Maximum zone-centre phonon frequency without LO shift and mean nearest-neighbour distance computed for crystals that contain lutetium

Listed below are the maximum zone-centre phonon frequency without LO shift and mean nearest-neighbour distance of 13 crystals that contain lutetium. All values were calculated with MACE-MPA-0 using MACE.

| crystal | structure | max. phonon at Γ, no LO shift (cm⁻¹) | mean nearest-neighbour distance (Å) |
|---|---|---|---|
| LuAl3 | Cu3Au type | 267.0 | 2.967 |
| LiLu4AlTe8 | F-43m | 297.0 | 2.796 |
| Rb2LiLuCl6 | R-3m | 325.0 | 2.774 |
| LuRu5 | P6/mmm | 263.7 | 2.666 |
| LaLuMgSe4 | I4mm | 381.6 | 2.629 |
| LuSi2 | P6/mmm | 432.8 | 2.544 |
| NaLu2CuO4 | I-4m2 | 437.8 | 2.233 |
| LaLu2YO6 | R32 | 635.3 | 2.201 |
| LaLuSc2O6 | P4/mmm | 812.1 | 2.181 |
| LuTaO4 | P-4m2 | 656.5 | 2.103 |
| LuNbO4 | Pmc2_1 | 710.3 | 2.055 |
| LuSc2TiO6 | R32 | 652.0 | 2.011 |
| LaLuAl2O6 | P4/nbm | 800.1 | 1.989 |

The largest mean nearest-neighbour distance in the table is found for LuAl3 (2.967 Å), the smallest for LaLuAl2O6 (1.989 Å). Crystals with a higher maximum zone-centre phonon frequency without LO shift tend to have a smaller mean nearest-neighbour distance. An exception is LaLuSc2O6: its maximum zone-centre phonon frequency without LO shift is higher than that of LuSc2TiO6 (812.1 cm⁻¹ against 652.0 cm⁻¹), yet its mean nearest-neighbour distance is larger (2.181 Å against 2.011 Å).